For 14 crystals of space group Pm that contain phosphorus, the estimated Vickers hardness, volume per atom and transverse speed of sound given here were obtained from calculations with PET-OMat-S, performed in UPET. It should be recognized that such calculations cannot determine whether every crystal listed can actually be prepared. Several are known only from theory.

```
crystal	estimated Vickers hardness (GPa)	volume per atom (Å³)	transverse speed of sound (km/s)
Ga3In3SbAs4P	4.4	27.2	2.4
Ga4Sb2AsP	4.8	26.1	2.5
AlGa5Sb3As2P	5.1	26.3	2.6
Al2Ga2Sb2AsP	4.9	26.1	2.7
Ga4SbAs2P	5.6	24.6	2.7
Al6Sb5P	4.5	28.5	2.8
Al6Sb4AsP	4.7	27.3	2.8
AlGa5As5P	6.1	23.3	2.9
AlGa3In2P6	6.1	22.6	3.2
Al2Ga4As3P3	6.5	22.2	3.3
Al6As5P	6.1	23.1	3.4
AlGaPN	8.5	15.7	3.9
Al8GaInP10	6.9	21.4	4.1
B4Sb2AsP	15.1	15.4	4.4
```

A larger volume per atom is, for the most part, accompanied by a lower estimated Vickers hardness. A counterexample is provided by AlGa5Sb3As2P and Ga4Sb2AsP. With a volume per atom of 26.3 Å³, AlGa5Sb3As2P exceeds the 26.1 Å³ of Ga4Sb2AsP in this respect, yet its estimated Vickers hardness is higher: 5.1 GPa, as opposed to 4.8 GPa for Ga4Sb2AsP.